### Densities of states near the Fermi level for a set of crystals of two elements

For 11 crystals of two elements, the table shows the densities of states near the Fermi level. These were obtained from r2SCAN calculations in VASP. The geometry of each crystal was relaxed beforehand, using PBE. The column with the mean atomic mass is not a computed result. It is derived from the formula.

```
crystal    structure  DOS within 0.2 eV of the Fermi level (states/eV per atom)  mean atomic mass (u)
GdY             R-3m                                                       1.15                   123
FePb           P2_13                                                       0.69                   132
Al4Ni3          C2/m                                                       0.48                    41
AgMo            Cmmm                                                       0.69                   102
VSi2          P6_422                                                       0.55                    36
InSi     zinc blende                                                       0.68                    71
TaN          WC type                                                       0.03                    97
V3Pb           Pm-3n                                                       1.14                    90
CoW7           Im-3m                                                       0.51                   168
Co3Au5          P4mm                                                       0.53                   145
LiHg3       P6_3/mmc                                                       0.28                   152
```

The density of states near the Fermi level is highest for GdY, with 1.15 states/eV per atom. It is lowest for TaN, with 0.03 states/eV per atom. In this table, the mean atomic mass and the density of states near the Fermi level show no clear relation.